For 6 crystals of space group I4/m, the table gives densities of states near the Fermi level. The values come from r2SCAN+rVV10 calculations run in VASP. Before these calculations, all structures had been relaxed with r2SCAN. Mean atomic masses come straight from the formulas, not from the calculations.

```
crystal,DOS within 0.2 eV of the Fermi level (states/eV per atom),mean atomic mass (u)
Sr2NbSnO6,0.211,48.3
Sr2ZrRuO6,0.276,46.4
Nb5S4,0.499,65.9
Nb5Se4,0.512,86.7
Nb5Te4,0.577,108.3
TiAu4,0.650,167.1
```

Of all entries, TiAu4 has the highest density of states near the Fermi level (0.650 states/eV per atom) and Sr2NbSnO6 the lowest (0.211 states/eV per atom). On the whole, mean atomic mass follows density of states near the Fermi level: where the density of states near the Fermi level is higher, the mean atomic mass tends to be higher. Sr2ZrRuO6 and Sr2NbSnO6 go against this: Sr2ZrRuO6 has the higher density of states near the Fermi level of the two (0.276 states/eV per atom against 0.211 states/eV per atom), yet its mean atomic mass is lower, 46.4 u against 48.3 u. The density of states near the Fermi level increases step by step along Nb5S4 0.499 states/eV per atom, Nb5Se4 0.512 states/eV per atom, Nb5Te4 0.577 states/eV per atom, in which a single element moves down its group.